## Calculated substitution energy and change in volume per atom of point defects in crystals that contain hafnium

For 6 point defects in crystals that contain hafnium, the substitution energy and change in volume per atom were calculated with PBE using the unnamed plane-wave code. The results are tabulated below.

| crystal | crystal structure | defect | substitution energy (eV) | change in volume (%) |
|---|---|---|---|---|
| Zr2Hf2N3 | R3m | W-doped, cell of 28 atoms | 3.6 | -0.8 |
| HfMoSi2C4 | P3m1 | W-doped, cell of 32 atoms | 0.0 | 0.1 |
| SrHfO3 | I4/mcm | Pb-doped, cell of 40 atoms | 4.1 | 0.2 |
| Sr2ZrHfO6 | I4/m | H-doped, cell of 30 atoms | 6.0 | 0.4 |
| HfV2 | cubic Laves | W-doped, cell of 24 atoms | -0.5 | 0.8 |
| Hf5C3N2 | R-3m | S-doped, cell of 30 atoms | 0.1 | 2.5 |

Across the table, the change in volume per atom ranged from -0.8 % for W-doped Zr2Hf2N3 to 2.5 % for S-doped Hf5C3N2. Sorting by the change in volume per atom did not bring the substitution energy into any clear order here. The defects were neutral, and their energies refer to atoms exchanged with the pure elements.